We look at 10 crystals of space group I-4 that contain oxygen in this table. The columns hold the formation energy and band gap. Every value was calculated with VASP 6.6.1 using PBE.

```
crystal,formation energy (eV/atom),band gap (eV)
LiSiBO4,-2.59,6.45
TaNbAl2O8,-2.82,3.00
LiZnAsO4,-1.59,2.99
SrCaTiSnO6,-2.67,2.84
YNbSi2O8,-2.84,2.72
HfNbGe2O8,-2.28,0.00
LiNiAsO4,-1.26,0.00
TaOsAs2O8,-1.24,0.00
TaOsSb2O8,-1.43,0.00
TaOsBi2O8,-1.52,0.00
```

Now compare formation energy and band gap. Crystals with a higher formation energy mostly have a smaller band gap. This is a tendency, not a strict rule. The trend does not hold for every pair. Compare LiSiBO4 with YNbSi2O8. The formation energy of LiSiBO4 is -2.59 eV/atom, that of YNbSi2O8 is -2.84 eV/atom. But the band gap of LiSiBO4 is larger, at 6.45 eV against 2.72 eV. The mean formation energy is -1.36 eV/atom for the 3 crystals that contain arsenic. It is -2.31 eV/atom for the others in the table. In this set, TaOsAs2O8 has the highest formation energy: -1.24 eV/atom. YNbSi2O8 lies at the other end, with -2.84 eV/atom. In the series TaOsAs2O8 -1.24 eV/atom, TaOsSb2O8 -1.43 eV/atom, TaOsBi2O8 -1.52 eV/atom, one element moves down its group. With each step the formation energy gets smaller.